Below are 11 crystals of space group C2/m. Their degree of spin polarisation near the Fermi level, maximum atomic spin moment and density of states near the Fermi level come from calculations with WC, run in FLEUR. The atomic positions and cell shapes had already been relaxed with PBEsol. The present calculations start from those structures.

| crystal | degree of spin polarisation (%) | max. spin moment of an atom (μB) | DOS within 0.2 eV of the Fermi level (states/eV per atom) |
|---|---|---|---|
| TaMnSi2Pb2 | 28.11 | 3.679 | 0.589 |
| Mn2ZnNi4Ge | 4.03 | 3.139 | 0.478 |
| FePd3 | 59.18 | 3.131 | 0.927 |
| FePt3 | 21.36 | 3.036 | 1.067 |
| FeNi3 | 71.34 | 2.614 | 1.168 |
| Fe3Ni2 | 38.97 | 2.500 | 1.134 |
| TaFeSi2Pb2 | 24.05 | 2.448 | 0.590 |
| CoNi5 | 74.99 | 1.736 | 1.287 |
| Co3Ni2 | 66.92 | 1.684 | 0.970 |
| Ni7Pt | 74.61 | 0.726 | 1.562 |
| Al6WMo | 0.73 | 0.342 | 0.532 |

The degree of spin polarisation near the Fermi level is highest for CoNi5 (74.99 %) and lowest for Al6WMo (0.73 %). Sorting the rows by degree of spin polarisation near the Fermi level reveals a pattern. Crystals whose degree of spin polarisation near the Fermi level is higher tend to have a density of states near the Fermi level that is higher, though not in every case. TaMnSi2Pb2 and FePt3 go against this tendency. TaMnSi2Pb2 has the higher degree of spin polarisation near the Fermi level of the two (28.11 % and 21.36 %), but its density of states near the Fermi level of 0.589 states/eV per atom is lower than that of FePt3, which is 1.067 states/eV per atom. Of the crystals in the table, 6 contain nickel. These have a mean degree of spin polarisation near the Fermi level of 55.14 %. The other crystals have a mean of 26.69 %. The degree of spin polarisation near the Fermi level falls steadily along FeNi3 71.34 %, FePd3 59.18 %, FePt3 21.36 %. Each step replaces one element by the next one down its group.